### Data set: crystals of space group R-3m and their formation energy, longitudinal speed of sound and shear modulus

We consider 8 crystals of space group R-3m. For each of them, formation energy, longitudinal speed of sound and shear modulus were calculated with PBEsol, using the unnamed code.

| crystal | formation energy (eV/atom) | longitudinal speed of sound (km/s) | shear modulus (GPa) |
|---|---|---|---|
| Ti3AlN4 | −1.739 | 10.3 | 197.1 |
| Sc4AlN5 | −1.885 | 10.0 | 158.9 |
| CoPt | −0.015 | 5.1 | 127.0 |
| TiTaGe2 | −0.273 | 4.8 | 52.7 |
| ThPb | −0.230 | 3.0 | 33.0 |
| Cu4GeTe5 | 0.013 | 3.9 | 30.5 |
| Y4GaAgHg2 | −0.544 | 3.7 | 29.4 |
| SrCa | 0.023 | 3.1 | 6.3 |

The formation energy and the shear modulus are roughly opposed here. A higher formation energy generally comes with a lower shear modulus. An example against the trend is CoPt compared with Y4GaAgHg2. With −0.015 eV/atom against −0.544 eV/atom, CoPt has the higher formation energy. Its shear modulus, however, is higher: 127.0 GPa against 29.4 GPa. The highest formation energy in the table belongs to SrCa, at 0.023 eV/atom. The lowest belongs to Sc4AlN5, at −1.885 eV/atom.